Calculations with PBE in Quantum ESPRESSO 7.5 gave the band gap and mean nearest-neighbour distance of the 9 films with (0001) faces that contain oxygen listed here.

<table>
<tr><th>crystal</th><th>crystal structure</th><th>film</th><th>band gap (eV)</th><th>mean nearest-neighbour distance (Å)</th></tr>
<tr><td>Rh2O3(0001)</td><td>R-3c</td><td>4.7 Å</td><td>0.000</td><td>1.955</td></tr>
<tr><td>CaMgSn2O6(0001)</td><td>–</td><td>10 Å, Ca at the surface</td><td>2.566</td><td>2.059</td></tr>
<tr><td>Y2O3(0001)</td><td>R-3c</td><td>15.2 Å</td><td>2.234</td><td>2.198</td></tr>
<tr><td>Mg2TiSnO6(0001)</td><td>–</td><td>9 Å, Sn at the surface</td><td>2.062</td><td>1.910</td></tr>
<tr><td>Cu3AgO2(0001)</td><td>R-3m</td><td>6.1 Å</td><td>1.014</td><td>1.924</td></tr>
<tr><td>AlGaO3(0001)</td><td>R-3</td><td>13.4 Å</td><td>3.579</td><td>1.877</td></tr>
<tr><td>Ga2O3(0001)</td><td>–</td><td>9 Å, Ga at the surface</td><td>2.666</td><td>1.897</td></tr>
<tr><td>MgCdSn2O6(0001)</td><td>–</td><td>10 Å, Cd at the surface</td><td>2.097</td><td>2.052</td></tr>
<tr><td>Fe2O3(0001)</td><td>R-3c</td><td>8.9 Å</td><td>0.000</td><td>1.875</td></tr>
</table>

The calculated mean nearest-neighbour distance was largest for Y2O3(0001) (2.198 Å) and smallest for Fe2O3(0001) (1.875 Å). In these results, band gap and mean nearest-neighbour distance did not appear to be related in any clear way.